**Computed Young's modulus, Poisson's ratio and elastic constant C44 for crystals that contain lithium**

Using the chgnet package at the CHGNet 0.3.0 level, we obtained the Young's modulus, Poisson's ratio and elastic constant C44 of 14 crystals that contain lithium, as listed below.

| crystal | structure | Young's modulus (GPa) | Poisson's ratio | C44 (GPa) |
|---|---|---|---|---|
| Li2TaSbO6 | R-3 | 187.57 | 0.25 | 90.06 |
| Li2NbVO6 | R-3 | 190.25 | 0.27 | 84.79 |
| Li2NbSbO6 | R-3 | 178.48 | 0.27 | 82.34 |
| LiTiO2 | P4/mmm | 145.41 | 0.34 | 69.94 |
| LiTaO3 | R3c | 160.52 | 0.25 | 67.22 |
| Li2NbBiO6 | R3 | 134.68 | 0.26 | 63.34 |
| Li2SnO2 | P-3m1 | 94.71 | 0.31 | 51.14 |
| LiNbO3 | R3c | 111.92 | 0.30 | 43.03 |
| Li2NbVO6 | R3 | 111.73 | 0.26 | 37.92 |
| LiZnN | half-Heusler | 97.57 | 0.37 | 24.22 |
| LiZnP | half-Heusler | 35.68 | 0.39 | 12.18 |
| LiNbO3 | R-3 | 47.10 | 0.38 | 6.18 |
| LiZnAs | half-Heusler | 17.72 | 0.43 | 3.33 |
| LiInTe2 | I-42d | 5.32 | 0.47 | 2.37 |

Across the table, elastic constant C44 and Young's modulus broadly rise together. Exceptions do occur. Li2SnO2 has a higher elastic constant C44 than Li2NbVO6 (R3) (51.14 GPa against 37.92 GPa), yet its Young's modulus is lower (94.71 GPa against 111.73 GPa).

Of all entries, Li2TaSbO6 has the highest elastic constant C44 (90.06 GPa) and LiInTe2 the lowest (2.37 GPa). Separating the 10 crystals that contain oxygen from the rest gives mean elastic constants C44 of 59.60 GPa and 10.53 GPa, respectively. For LiZnN 24.22 GPa, LiZnP 12.18 GPa, LiZnAs 3.33 GPa, each step down the group lowers the elastic constant C44.